Worked example: band gap and electron affinity of films that contain germanium

Using Quantum ESPRESSO with LDA, band gap and electron affinity were computed for 14 films that contain germanium, and these values make up the table below.

```
crystal,crystal structure,film,band gap (eV),electron affinity (eV)
SiGeO4(100),Pmn2_1,4.1 Å,0.485,7.01
Ge3N4(0001),P6_3/m,6.1 Å,1.247,5.23
GeO2(101),rutile,4.8 Å,3.412,5.10
ZnGeN2(100),Pna2_1,13.5 Å,1.087,4.64
Cs2GeCl6(111),Fm-3m,11.4 Å,2.097,4.61
SiGeN2O(010),Cc,11.2 Å,2.433,4.44
Sc2GeTe3Se(010),Imm2,8.6 Å,0.198,4.42
Ge3C(11-20),P3m1,7.2 Å,0.497,4.39
Si2Ge2SnC(100),Imm2,3.8 Å,0.821,4.33
SiGe4(100),C2/m,"17.1 Å, H-capped",0.665,3.88
Si2GeSn(100),Pmma,"4.0 Å, H-capped",1.113,3.70
SiGe(001),Pmma,"5.5 Å, H-capped",1.693,3.57
Si2Ge3Sn(010),Imm2,"6.0 Å, H-capped",0.883,3.48
Si3Ge(11-20),P3m1,"3.8 Å, H-capped",2.792,2.94
```

The band gap ranges from 0.198 eV for Sc2GeTe3Se(010) up to 3.412 eV for GeO2(101). If the crystals are sorted by band gap, the electron affinity column does not follow in any clear way. Among the crystals, 3 contain oxygen. Their mean band gap is 2.110 eV, while that of the others is 1.190 eV.